The band gap and ionisation energy shown for the following 15 films that contain cadmium were obtained by calculation, with WC as the method and SIESTA 5.4.2 as the code. The structures used here come from an earlier relaxation with PBEsol.

\begin{tabular}{lrrrr}
\hline
crystal & crystal structure & film & band gap (eV) & ionisation energy (eV) \\
\hline
CdSe2O5(001) & C2/c & 13.1 Å & 3.01 & 6.6 \\
MgCdSeS(11-20) & R3m & 4.2 Å & 2.87 & 6.3 \\
ZnCd3Se3S(010) & Cm & 4.2 Å & 2.63 & 6.1 \\
ZnCd2SeS2(100) & Imm2 & 4.1 Å & 2.50 & 6.0 \\
MgCdTe2(11-20) & P3m1 & 9.2 Å & 2.26 & 5.6 \\
ZnCdHgTe3(010) & Imm2 & 4.5 Å & 1.97 & 5.2 \\
MgCd4Te2Se3(11-20) & R3m & 8.8 Å & 1.68 & 5.6 \\
Cd3Te2Se(100) & Imm2 & 9.0 Å & 1.60 & 5.5 \\
CdSnP2(11-20) & P3m1 & 4.1 Å & 1.54 & 5.5 \\
CaCd2As2(11-20) & P-3m1 & 4.4 Å & 1.31 & 4.7 \\
BaCdAsF(100) & P4/nmm & 13.1 Å & 1.14 & 3.4 \\
CdSbS2Br(010) & C2/m & 5.9 Å & 1.00 & 5.7 \\
CdSnTe2(11-20) & R-3m & 4.4 Å & 0.83 & 4.9 \\
CdSiN2(11-20) & R3m & 6.3 Å & 0.73 & 5.2 \\
CdGeN2(11-20) & P3m1 & 6.6 Å & 0.26 & 5.1 \\
\hline
\end{tabular}

The ionisation energy ranges from 3.4 eV for BaCdAsF(100) to 6.6 eV for CdSe2O5(001). Crystals with a higher ionisation energy tend to have a larger band gap as well. For CdSbS2Br(010) and ZnCdHgTe3(010), the relation is reversed. The ionisation energy of CdSbS2Br(010) is higher (5.7 eV against 5.2 eV), but its band gap is smaller (1.00 eV against 1.97 eV). The mean ionisation energy is 6.0 eV among the 6 crystals that contain selenium and 5.0 eV among those that do not. Compare ZnCdHgTe3(010) (ionisation energy 5.2 eV, band gap 1.97 eV) with CdGeN2(11-20) (ionisation energy 5.1 eV, band gap 0.26 eV): the first property is nearly equal, the second is not.